Crystals that contain silver, volume per atom, density, effective hole mass and band gap

Values for volume per atom, density, effective hole mass and band gap of 6 crystals that contain silver come from r2SCAN calculations run in VASP 6.6.1.

\begin{tabular}{lrrrrr}
\hline
crystal & structure & volume per atom (Å³) & density (g/cm³) & hole mass (mₑ) & band gap (eV) \\
\hline
Ag2GePbO4 & Ama2 & 15.064 & 7.7 & 2.50 & 1.744 \\
Ag4BrCl3 & P-43m & 27.617 & 4.6 & 0.86 & 1.565 \\
Al2AgAuO4 & C2/m & 11.065 & 7.9 & 0.50 & 1.313 \\
Cs2AgBiI5Br & I4mm & 43.361 & 5.0 & 0.36 & 1.162 \\
Cu7AgO4 & P2/m & 13.458 & 6.3 & 0.81 & 0.711 \\
CdAg2SnS4 & Ama2 & 24.604 & 4.9 & 0.32 & 0.400 \\
\hline
\end{tabular}

Crystals with a larger effective hole mass mostly have a larger band gap too. An exception: Cu7AgO4 has a larger effective hole mass than Al2AgAuO4 (0.81 mₑ, 0.50 mₑ), and still its band gap is smaller (0.711 eV, 1.313 eV). The largest band gap belongs to Ag2GePbO4 (1.744 eV) and the smallest to CdAg2SnS4 (0.400 eV).